We calculated the band gaps of 6 crystals of space group Fd-3m that contain nitrogen with HSE06, using VASP, and the results are given below. Structural relaxation had been done separately, with PBEsol. The mean atomic mass needed no calculation beyond the formula.

| crystal | mean atomic mass (u) | band gap (eV) |
|---|---|---|
| Hf3N4 | 84 | 1.906 |
| Sn3N4 | 59 | 1.580 |
| Zr3N4 | 47 | 1.588 |
| Ge3N4 | 39 | 3.457 |
| ScGaN2 | 36 | 2.551 |
| Si3N4 | 20 | 4.750 |

Crystals with a higher mean atomic mass mostly had a smaller band gap. A counterexample was Hf3N4 compared with Sn3N4. Its mean atomic mass of 84 u exceeded the 59 u of Sn3N4, but its band gap of 1.906 eV was larger than the 1.580 eV of Sn3N4. The series Si3N4 4.750 eV, Ge3N4 3.457 eV, Sn3N4 1.580 eV differed in one element only, taken down a group, and the band gap fell throughout. Of all entries, the band gap was largest for Si3N4 (4.750 eV) and smallest for Sn3N4 (1.580 eV).